## Crystals of space group P3m1: density of states near the Fermi level and lattice parameter a

The density of states near the Fermi level and lattice parameter a of 8 crystals of space group P3m1 were calculated with rev-vdW-DF2 in VASP 6.6.1 and are gathered in the table that follows.

```
crystal,DOS within 0.2 eV of the Fermi level (states/eV per atom),a (Å)
Si4Ge2PbC3,0.15,3.17
InB3As2N2,0.15,3.18
SiSn3C2,0.32,3.31
AlSbPN,0.16,3.33
Mo3Ge2Sn2C3,0.53,3.34
ReWTe2Se2,0.61,3.41
CrSbCl,0.74,3.43
Hf2PtTe2Se4,0.19,3.79
```

Sorting the table by density of states near the Fermi level shows the lattice parameter a changing in the same direction in most cases, if not in all. Not every pair follows it, however. For Mo3Ge2Sn2C3 the density of states near the Fermi level is 0.53 states/eV per atom and for Hf2PtTe2Se4 it is 0.19 states/eV per atom, so Mo3Ge2Sn2C3 has the higher density of states near the Fermi level, but its lattice parameter a of 3.34 Å is smaller than the 3.79 Å found for Hf2PtTe2Se4.

Whether every one of these crystals can be synthesised is not something these calculations reveal, and some are known only as hypothetical structures.